**Point defects in crystals that contain magnesium and their calculated change in volume per atom, substitution energy and distance to the site's neighbours**

Calculations with PBEsol in VASP give the change in volume per atom, substitution energy and distance to the site's neighbours for the 6 point defects in crystals that contain magnesium in the table below.

\begin{tabular}{lrrrrr}
\hline
crystal & crystal structure & defect & change in volume (\%) & substitution energy (eV) & mean distance to neighbours (Å) \\
\hline
Mg5Pb & P-62m & Zn-doped, cell of 36 atoms & -1.1 & 0.16 & 3.17 \\
MgSc2Ga2 & P4/mbm & Pb-doped, cell of 30 atoms & 0.3 & -0.15 & 2.97 \\
Ca2Mg3In & R-3m & Au-doped, cell of 24 atoms & -2.6 & -1.12 & 2.91 \\
MgPd5P & P4/mmm & Cu-doped, cell of 28 atoms & -0.9 & 2.03 & 2.74 \\
MgNi & CsCl type & Ag-doped, cell of 32 atoms & 2.0 & 0.01 & 2.69 \\
MgCr2O4 & I4\_1/amd & Cd-doped, cell of 28 atoms & 3.2 & 3.13 & 2.24 \\
\hline
\end{tabular}

The change in volume per atom is largest for Cd-doped MgCr2O4, at 3.2 %, and smallest for Au-doped Ca2Mg3In, at -2.6 %. On the whole, the distance to the site's neighbours is smaller where the change in volume per atom is larger, although this is a tendency and not a strict rule. Zn-doped Mg5Pb and Au-doped Ca2Mg3In go against the tendency. Although the change in volume per atom of Zn-doped Mg5Pb is larger (-1.1 % versus -2.6 %), its distance to the site's neighbours is larger than that of Au-doped Ca2Mg3In (3.17 Å versus 2.91 Å).

Each defect is neutral, and its energy assumes that atoms are exchanged with the pure elements.